**Table of minimum direct gaps for crystals that contain tin**

The table lists the minimum direct gaps of 10 crystals that contain tin, calculated with r2SCAN+SOC in VASP 6.6.1. Crystal structures come from a prior relaxation with r2SCAN. Mean atomic masses are taken from the formula and were not calculated.

| crystal | structure | mean atomic mass (u) | minimum direct gap (eV) |
|---|---|---|---|
| CsSnBr3 | cubic perovskite | 98 | 0.35 |
| SiSn | C2/m | 73 | 0.54 |
| SiGe2Sn | P-4m2 | 73 | 0.26 |
| CsSnCl3 | cubic perovskite | 72 | 0.69 |
| Si2Ge3Sn | Imm2 | 65 | 0.81 |
| SrSnO3 | cubic perovskite | 51 | 2.91 |
| Si3Sn | P-4m2 | 51 | 0.61 |
| SnO2 | fluorite | 50 | 2.25 |
| SrCaSn2O6 | P4/mmm | 46 | 2.44 |
| Ge2SnN4 | Pm | 46 | 1.58 |

The minimum direct gap is largest for SrSnO3 (2.91 eV) and smallest for SiGe2Sn (0.26 eV). Crystals with a larger minimum direct gap mostly have a lower mean atomic mass. One exception: SrSnO3 has a larger minimum direct gap than Ge2SnN4 (2.91 eV against 1.58 eV), while its mean atomic mass is higher (51 u against 46 u). Mean minimum direct gap: 2.53 eV for the 3 crystals that contain oxygen, 0.69 eV for the rest.